The band gaps of crystals of space group R3c that contain oxygen from calculation

I ran r2SCAN+rVV10 calculations in VASP 6.6.1 for 7 crystals of space group R3c that contain oxygen, and the table gives their band gaps. For the structures, I used the result of a relaxation with r2SCAN done before these runs. The mean atomic mass column is derived from the formulas, not from the calculations.

<table>
<tr><th>crystal</th><th>mean atomic mass (u)</th><th>band gap (eV)</th></tr>
<tr><td>AlGaO3</td><td>28.9</td><td>4.77</td></tr>
<tr><td>TiVO3</td><td>29.4</td><td>0.48</td></tr>
<tr><td>MgSiO3</td><td>20.1</td><td>6.41</td></tr>
<tr><td>AlInO3</td><td>38.0</td><td>3.07</td></tr>
<tr><td>TiRuO3</td><td>39.4</td><td>0.62</td></tr>
<tr><td>RuBiO3</td><td>71.6</td><td>0.00</td></tr>
<tr><td>BiFeO3</td><td>62.6</td><td>1.84</td></tr>
</table>

At the top of the band gap range is MgSiO3 with 6.41 eV, and at the bottom is RuBiO3 with 0.00 eV. Crystals with a higher mean atomic mass mostly have a smaller band gap. BiFeO3 does not follow this: its mean atomic mass is higher than that of TiVO3 (62.6 u against 29.4 u), yet its band gap is larger (1.84 eV against 0.48 eV). For AlGaO3 the band gap is 4.77 eV and for TiVO3 it is 0.48 eV, a clear difference, even though their mean atomic mass values, 28.9 u and 29.4 u, are nearly the same.